Calculated formation energy and volume per atom of crystals that contain nitrogen

For 12 crystals that contain nitrogen, the formation energy and volume per atom were calculated with SevenNet-l3i5, using SevenNet 0.13.0, and are collected in the table below. Note on the mass column: these values follow from the formulas and are not calculated results.

| crystal | formation energy (eV/atom) | volume per atom (Å³) | mean atomic mass (u) |
|---|---|---|---|
| Al3As3N8 (Pm) | −0.31 | 12.061 | 29.8 |
| CrN (NiAs type) | −0.58 | 7.973 | 33.0 |
| Al2Ga4PN5 (P1) | −0.59 | 12.547 | 36.2 |
| TaNb2CN2 (I4mm) | −0.83 | 11.155 | 67.8 |
| ZrVN2Cl (I-4m2) | −0.84 | 15.217 | 41.1 |
| Y2InN3 (Immm) | −1.05 | 14.287 | 55.8 |
| Zr4C3N (Pm-3m) | −1.11 | 12.975 | 51.9 |
| Hf3Mo2N5 (Immm) | −1.17 | 11.269 | 79.7 |
| Y2ScInN4 (I4/mmm) | −1.23 | 13.683 | 49.2 |
| YSc2AlN4 (P2/m) | −1.54 | 11.827 | 32.7 |
| Zr2HfN3 (C2/c) | −1.75 | 12.058 | 67.2 |
| Zr2Hf3N5 (Immm) | −1.77 | 11.894 | 78.8 |

Comparing the mean atomic mass with the volume per atom, no clear pattern appears in these data. The volume per atom ranges from 7.973 Å³ for CrN to 15.217 Å³ for ZrVN2Cl. CrN and YSc2AlN4 have nearly the same mean atomic mass (33.0 u and 32.7 u), but clearly different values of volume per atom: 7.973 Å³ and 11.827 Å³.